# Crystals that contain iridium: maximum atomic spin moments from calculation

This table reports the maximum atomic spin moments of 9 crystals that contain iridium, calculated with r2SCAN using VASP. Prior to computing the properties, each structure was relaxed with PBE. Mean atomic masses were obtained from the formulas and are not outputs of the calculations.

```
crystal           max. spin moment of an atom (μB)  mean atomic mass (u)
CoIrBi2O6 (P4mm)                             2.674                  76.5
CoNi2Cu4Ir (Pm)                              1.935                  77.8
Co6AgIr (P-6m2)                              1.965                  81.7
Ir3O4 (Fd-3m)                                0.001                  91.5
CoIrMo6 (Pm-3)                               1.853                 103.4
Co2Ir (I4/mcm)                               2.059                 103.4
CoIr (P4mm)                                  2.039                 125.6
CoIr (R-3m)                                  2.096                 125.6
Ta3Ir4MoSi4 (Pm)                             0.711                 126.7
```

Comparing the mean atomic mass with the maximum atomic spin moment across the table reveals no systematic trend. The crystals CoIr (R-3m) and Ta3Ir4MoSi4 have almost the same mean atomic mass, 125.6 u and 126.7 u, but clearly different values of maximum atomic spin moment, 2.096 μB and 0.711 μB. The smallest maximum atomic spin moment is found for Ir3O4 (0.001 μB), the largest maximum atomic spin moment for CoIrBi2O6 (2.674 μB).